Computed density of states near the Fermi level and lattice parameter a across crystals with the rock-salt structure

Calculated with AM05 in VASP 6.6.1, the density of states near the Fermi level and lattice parameter a of 14 crystals with the rock-salt structure are collected in the table below. No calculation enters the mean atomic mass, which the formula alone fixes.

```
crystal  DOS within 0.2 eV of the Fermi level (states/eV per atom)  mean atomic mass (u)   a (Å)
NiC                                                          0.645                 35.35  4.0127
MoC                                                          0.611                 53.98  4.3243
LaS                                                          0.545                 85.48  5.8075
VC                                                           0.543                 31.48  4.1120
ZnTe                                                         0.508                 96.49  5.6646
AlTe                                                         0.426                 77.29  5.7840
GaTe                                                         0.384                 98.66  5.8029
NbC                                                          0.366                 52.46  4.4643
CdSe                                                         0.316                 95.69  5.6462
TaC                                                          0.306                 96.48  4.4348
ZnS                                                          0.234                 48.72  5.0223
LaSb                                                         0.157                130.34  6.4592
ScAs                                                         0.140                 59.94  5.4154
ScN                                                          0.031                 29.48  4.4726
```

The lattice parameter a and the mean atomic mass mostly rise together across the table. The tendency fails for ScAs and TaC. Although ScAs has the larger lattice parameter a, 5.4154 Å against 4.4348 Å, its mean atomic mass of 59.94 u is lower than the 96.48 u of TaC. Of all entries, LaSb reaches the largest lattice parameter a (6.4592 Å) and NiC the smallest (4.0127 Å). For the rest of the table the mean lattice parameter a is 5.5639 Å, compared with 4.2696 Å for the 5 crystals that contain carbon. Down the group, the lattice parameter a goes up and down: VC 4.1120 Å, NbC 4.4643 Å, TaC 4.4348 Å.